This table covers 9 films that contain titanium. For each crystal it gives the ionisation energy and band gap. The values come from calculations with r2SCAN in VASP. The atomic positions and cells had already been relaxed with PBEsol.

| crystal | crystal structure | film | ionisation energy (eV) | band gap (eV) |
|---|---|---|---|---|
| Ti3Sn3Se2S10(110) | – | 8 Å, Se at the surface | 6.28 | 0.800 |
| ZrTiS4(010) | P2_1/m | 7.3 Å | 6.23 | 1.159 |
| TiSnS4(110) | Imma | 12.5 Å | 6.30 | 0.748 |
| Hf2Ti2SeO7(100) | – | 8 Å, Se at the surface | 7.34 | 2.996 |
| ZrTiO4(001) | P2/c | 12.7 Å | 6.34 | 2.644 |
| CaTiO3(001) | Pnma | 5.3 Å | 6.32 | 3.485 |
| HfTiO4(010) | P2_1/m | 7.7 Å | 7.77 | 4.330 |
| RbTiPBr2(11-20) | P-6m2 | 4.2 Å | 3.63 | 0.736 |
| TiO2(100) | rutile | 6.9 Å | 8.20 | 2.550 |

TiO2(100) has the highest ionisation energy, with 8.20 eV. RbTiPBr2(11-20) has the lowest, with 3.63 eV. Crystals with a larger band gap mostly have a higher ionisation energy as well. Not every pair follows the trend. For CaTiO3(001), the band gap is 3.485 eV and the ionisation energy is 6.32 eV. For TiO2(100), they are 2.550 eV and 8.20 eV. So CaTiO3(001) has the larger band gap but the lower ionisation energy. Split the table into two groups. The 5 crystals that contain oxygen have a mean ionisation energy of 7.19 eV. The rest have a mean of 5.61 eV. TiSnS4(110) and RbTiPBr2(11-20) have nearly the same band gap: 0.748 eV and 0.736 eV. Their ionisation energies differ clearly: 6.30 eV and 3.63 eV.